For 7 crystals of the CsCl type, we calculated the maximum atomic spin moments with SCAN, using VASP. The results are given below. The crystal structures had been relaxed with PBE before these calculations. Unlike the other columns, the mean atomic mass is derived from the formula rather than calculated.

\begin{tabular}{lrr}
\hline
crystal & max. spin moment of an atom (μB) & mean atomic mass (u) \\
\hline
CrSi & 1.919 & 40.04 \\
PrMg & 2.284 & 82.61 \\
MnGa & 3.650 & 62.33 \\
MnZn & 3.868 & 60.16 \\
MnRh & 3.922 & 78.92 \\
MnAu & 4.182 & 125.95 \\
MnHg & 4.183 & 127.76 \\
\hline
\end{tabular}

The maximum atomic spin moment spans from 1.919 μB for CrSi to 4.183 μB for MnHg. Where the mean atomic mass is higher, the maximum atomic spin moment is usually larger too. Compared with MnZn, PrMg has a higher mean atomic mass (82.61 u against 60.16 u) but a smaller maximum atomic spin moment (2.284 μB against 3.868 μB), contrary to the trend.